## Degree of spin polarisation near the Fermi level, net spin moment per atom and density of states near the Fermi level of crystals that contain bromine

Using GPAW with PBE, I obtained degree of spin polarisation near the Fermi level, net spin moment per atom and density of states near the Fermi level for 6 crystals that contain bromine. These are listed in the table. The geometries had been relaxed with PBEsol before I ran these calculations. The mean atomic mass is not a result of the calculations. It follows directly from the formula.

| crystal | structure | degree of spin polarisation (%) | net moment per atom (μB) | DOS within 0.2 eV of the Fermi level (states/eV per atom) | mean atomic mass (u) |
|---|---|---|---|---|---|
| Mn2PBr | P3m1 | 63.6 | 1.756 | 0.6 | 55.2 |
| K2OsBr2Cl4 | Imm2 | 99.6 | 0.220 | 0.5 | 63.3 |
| NbRuBr2N2 | P-6m2 | 45.4 | 0.588 | 0.6 | 63.6 |
| Fe2AsBr | P-6m2 | 48.6 | 0.921 | 0.9 | 66.6 |
| CrCoBr4 | Cmmm | 99.9 | 0.167 | 0.7 | 71.8 |
| FeBiBr | Pmn2_1 | 48.1 | 0.738 | 0.7 | 114.9 |

Of all the crystals, Fe2AsBr has the highest density of states near the Fermi level, at 0.9 states/eV per atom, and K2OsBr2Cl4 has the lowest, at 0.5 states/eV per atom. As a rule, the density of states near the Fermi level is higher where the mean atomic mass is higher, though not in every case. An exception is FeBiBr: its mean atomic mass (114.9 u) is higher than that of Fe2AsBr (66.6 u), yet its density of states near the Fermi level (0.7 states/eV per atom) is lower than that of Fe2AsBr (0.9 states/eV per atom).